Summary of computed density of states near the Fermi level, transverse speed of sound and lattice parameter a for crystals of space group I4/mcm

The table lists the density of states near the Fermi level, transverse speed of sound and lattice parameter a of 8 crystals of space group I4/mcm, calculated with r2SCAN in the unnamed plane-wave code.

| crystal | DOS within 0.2 eV of the Fermi level (states/eV per atom) | transverse speed of sound (km/s) | a (Å) |
|---|---|---|---|
| CuIr2 | 1.193 | 1.80 | 6.147 |
| V2Co | 1.083 | 3.01 | 5.625 |
| CoMo2 | 0.997 | 3.45 | 5.903 |
| Ta2Ni | 0.868 | 2.56 | 6.188 |
| Ta2Co | 0.836 | 2.32 | 6.080 |
| RuSn2 | 0.615 | 2.68 | 6.379 |
| CoGe2 | 0.395 | 3.05 | 5.708 |
| In2Pt | 0.365 | 1.79 | 6.654 |

The lattice parameter a tended to be smaller where the transverse speed of sound was higher, with some exceptions. Compared with V2Co, CoMo2 had a higher transverse speed of sound (3.45 km/s against 3.01 km/s) but a larger lattice parameter a (5.903 Å against 5.625 Å), contrary to the trend. A further exception was found for RuSn2 and CuIr2. Although the transverse speed of sound of RuSn2 was higher (2.68 km/s vs. 1.80 km/s), its lattice parameter a of 6.379 Å was larger than the 6.147 Å of CuIr2. Averaged over the 4 crystals that contain cobalt, the transverse speed of sound was 2.96 km/s, whereas the average over the rest was 2.21 km/s. The highest transverse speed of sound in the set belonged to CoMo2, at 3.45 km/s, while In2Pt had the lowest transverse speed of sound, at 1.79 km/s.